Here we collect 11 point defects in crystals that contain nitrogen. For each, the substitution energy, distance to the site's neighbours and change in volume per atom were calculated with PET-OMat-S, using UPET 0.3.1.

```
crystal	crystal structure	defect	substitution energy (eV)	mean distance to neighbours (Å)	change in volume (%)
Zr3VN4	Pm-3m	Pb-doped, cell of 32 atoms	3.990	2.55	3.55
Hf3CN2	Immm	Cl-doped, cell of 30 atoms	2.998	2.54	2.82
ZrN	rock salt	S-doped, cell of 32 atoms	2.212	2.49	3.12
Al2PN	P3m1	Hg-doped, −0.5% biaxial strain in the (0001) plane, cell of 36 atoms	2.341	2.45	1.34
Hf4TiN5	I4/mmm	Nb-doped, cell of 50 atoms	1.473	2.28	-0.19
AlN	rock salt	As-doped, cell of 54 atoms	8.147	2.25	4.31
Hf2TiCN2	P3m1	B-doped, cell of 24 atoms	0.836	2.25	0.94
WMoN2	P6_3/mmc	Mn-doped, cell of 32 atoms	-0.442	2.21	-0.77
ScInN2	P4/mmm	Co-doped, cell of 32 atoms	0.883	2.15	-2.66
Zn3BN3	P4/mmm	C-doped, cell of 28 atoms	1.996	2.12	0.45
CuPN2	I-42d	Fe-doped, cell of 32 atoms	1.663	1.84	1.13
```

The change in volume per atom ranges from −2.66 % for Co-doped ScInN2 up to 4.31 % for As-doped AlN. There is a general tendency for the change in volume per atom to be larger in crystals whose substitution energy is higher. Not every pair follows this. Although Nb-doped Hf4TiN5 has a higher substitution energy than B-doped Hf2TiCN2 (1.473 eV against 0.836 eV), its change in volume per atom is smaller (−0.19 % against 0.94 %).